We calculate net spin moment per atom and Young's modulus for 12 crystals that contain cobalt with r2SCAN, using VASP, and list them below.

```
crystal	structure	net moment per atom (μB)	Young's modulus (GPa)
CoPtH6	R-3	0.125	85.16
CoF2	rutile	0.000	99.21
CdCoO2	P4/mmm	0.750	163.46
Ga2CoIr	P4/mmm	0.169	174.53
FeCo3	Cu3Au type	2.032	185.19
HfCo	CsCl type	0.489	215.91
FeCoRuGe	F-43m	1.250	221.43
ZrCo2Sn	Heusler	0.500	221.70
MnGaCo2	Heusler	1.099	253.99
FeCo2Ge	Heusler	1.500	264.72
GaFeCo2	Heusler	1.286	266.28
MnCo2Ge	Heusler	1.256	274.21
```

- The Young's modulus ranges from 85.16 GPa for CoPtH6 to 274.21 GPa for MnCo2Ge.
- Sorting by net spin moment per atom roughly sorts by Young's modulus too: the larger the net spin moment per atom, the higher the Young's modulus, on the whole.
- Exceptions exist, among them FeCo3 and MnGaCo2. The net spin moment per atom of FeCo3 is larger (2.032 μB versus 1.099 μB), while its Young's modulus is lower (185.19 GPa versus 253.99 GPa).